For this exercise we calculated the band gaps of 12 crystals that contain zinc with HSE06@PBE, using GPAW, and collected the results in the table. The crystal structures had been relaxed with LDA before these calculations. The mean atomic mass is included for comparison. It is taken from the formula and does not depend on the calculations.

```
crystal         structure  band gap (eV)  mean atomic mass (u)
ZnO           zinc blende           2.55                  40.7
Zn4Si3GeN8            P-4           4.65                  33.2
Zn2GeSe4            I-42m           2.31                  74.2
ZnCdTeSe             Pmm2           1.51                  96.1
Zn2Cd4Te4SeS           C2           1.48                 100.2
Zn2GeS4             I-42m           3.52                  47.4
ZnCd3TeSe2S            Cm           1.50                  90.0
ZnSnO3               C2/m           2.76                  46.4
Zn2TeSe              P3m1           1.47                  84.3
MgZnSe2            P6_3mc           2.79                  61.9
ZnSe          zinc blende           2.52                  72.2
Zn2GeSe2S2           Fmm2           2.82                  60.8
```

No crystal in the table exceeds Zn4Si3GeN8 in band gap (4.65 eV), and none falls below Zn2TeSe (1.47 eV). Compare the band gap with the mean atomic mass: where the first is larger, the second is usually lower. Zn2GeSe2S2 and ZnO go against this. The band gap is larger for Zn2GeSe2S2 (2.82 eV) than for ZnO (2.55 eV), whereas the mean atomic mass of Zn2GeSe2S2, 60.8 u, is higher than that of ZnO, 40.7 u. Another case that goes against the trend involves ZnCdTeSe and Zn2TeSe. Although the band gap of ZnCdTeSe (1.51 eV) is larger than that of Zn2TeSe (1.47 eV), the mean atomic mass of ZnCdTeSe (96.1 u) is higher than that of Zn2TeSe (84.3 u). Split the table into the 4 crystals that contain tellurium and the rest. The mean band gap is 1.49 eV in the first group and 2.99 eV in the second. ZnO (2.55 eV) and ZnSe (2.52 eV) are close in band gap, yet they stand well apart in mean atomic mass, at 40.7 u and 72.2 u. Keep in mind that these calculations say nothing about whether every one of these crystals can actually be made. Some are known only from calculations.